## Calculated defect formation energy, maximum shift of a host atom and outward shift of the neighbours of niobium vacancies

The table below gives the defect formation energy, maximum shift of a host atom and outward shift of the neighbours of 18 niobium vacancies. All values were obtained from PET-OMAD-S calculations carried out in UPET 0.3.1.

| crystal | crystal structure | defect | defect formation energy (eV) | max. shift of a host atom (Å) | mean outward shift of neighbours (Å) |
|---|---|---|---|---|---|
| TiNb2MoSi8 | C222 | Nb vacancy, cell of 23 atoms | 3.4 | 0.18 | -0.08 |
| Nb2AlC | P6_3/mmc | Nb vacancy, cell of 31 atoms | 4.0 | 0.06 | 0.00 |
| NbTe2 | C2/m | Nb vacancy (site 1 of 2), cell of 26 atoms | 2.6 | 0.09 | -0.05 |
| TaNbP4 | Cm | Nb vacancy, cell of 35 atoms | 5.2 | 0.39 | -0.05 |
| Nb5CN4 | I4/m | Nb vacancy (next to 1 C and 5 N), cell of 29 atoms | 1.4 | 0.15 | 0.01 |
| Ta7Nb9 | Pm-3m | Nb vacancy (next to 8 Nb), cell of 31 atoms | 2.6 | 0.09 | -0.09 |
| Nb2CrWN2 | P4mm | Nb vacancy (site 2 of 2), cell of 23 atoms | 3.1 | 0.08 | 0.03 |
| NbW4 | I4/mmm | Nb vacancy, cell of 24 atoms | 4.3 | 0.02 | -0.02 |
| Ta4NbC5 | R-3m | Nb vacancy, cell of 39 atoms | 4.5 | 0.08 | 0.01 |
| Zr3NbC4 | R-3m | Nb vacancy, cell of 31 atoms | 7.9 | 0.08 | 0.07 |
| NbAl6W | P4/mmm | Nb vacancy, cell of 31 atoms | 2.5 | 0.13 | -0.03 |
| ZrHfNbN3 | I4mm | Nb vacancy, cell of 29 atoms | 0.5 | 0.08 | 0.04 |
| Nb5W2 | I4/mmm | Nb vacancy (site 1 of 3), cell of 34 atoms | 2.8 | 0.06 | -0.06 |
| TiNbAlC | P-3m1 | Nb vacancy, cell of 31 atoms | 4.1 | 0.05 | 0.00 |
| NbPd3 | I4/mmm | Nb vacancy, cell of 35 atoms | 2.5 | 0.04 | 0.01 |
| ZrNbN2 | P-6m2 | Nb vacancy, cell of 35 atoms | 3.4 | 0.13 | 0.12 |
| Nb6AlSiC4 | P-6m2 | Nb vacancy (site 1 of 3), cell of 47 atoms | 3.8 | 0.07 | -0.01 |
| TaNbC | P3m1 | Nb vacancy, cell of 26 atoms | 4.5 | 0.06 | 0.06 |

At 0.39 Å, the maximum shift of a host atom of the Nb vacancy in TaNbP4 is the largest in the set. The smallest value, 0.02 Å, belongs to the Nb vacancy in NbW4. For the crystals in the table, the maximum shift of a host atom and the outward shift of the neighbours appear to be unrelated.

Defect energies refer to neutral defects and to atoms exchanged with the pure elements.